Calculated band gaps of crystals that contain phosphorus

For a first look at crystals that contain phosphorus, the table shows the band gaps of 9 of them, as calculated with PBE in FLEUR MaX-R8.1. A different method, PBEsol, was used earlier to relax the crystal structures. The mean atomic mass only depends on which atoms are in the formula, so it is not part of the calculated results. Expect the PBE band gaps to be somewhat smaller than measured band gaps. A word of caution: whether all of these crystals can be made is not something these calculations can show. Some of them are only on paper.

| crystal | mean atomic mass (u) | band gap (eV) |
|---|---|---|
| K3P (P6_3/mmc) | 37.07 | 0.29 |
| Al2AsP (Pmn2_1) | 39.96 | 1.37 |
| Al2GaAsP2 (I-4m2) | 43.43 | 1.53 |
| Al2InP3 (P3m1) | 43.62 | 1.30 |
| KTiPI (R3m) | 61.21 | 0.00 |
| Ga5As3P2 (Imm2) | 63.53 | 1.00 |
| Ga3SbAsP (Pmm2) | 72.80 | 0.26 |
| NbWAsP3 (Cm) | 74.10 | 0.00 |
| In5As3P2 (R3m) | 86.08 | 0.00 |

As a general tendency, the band gap is smaller where the mean atomic mass is higher. The trend is not followed by Al2GaAsP2 and K3P. The mean atomic mass of Al2GaAsP2 is higher (43.43 u, against 37.07 u for K3P), while the band gap of Al2GaAsP2, at 1.53 eV, is larger than the 0.29 eV of K3P.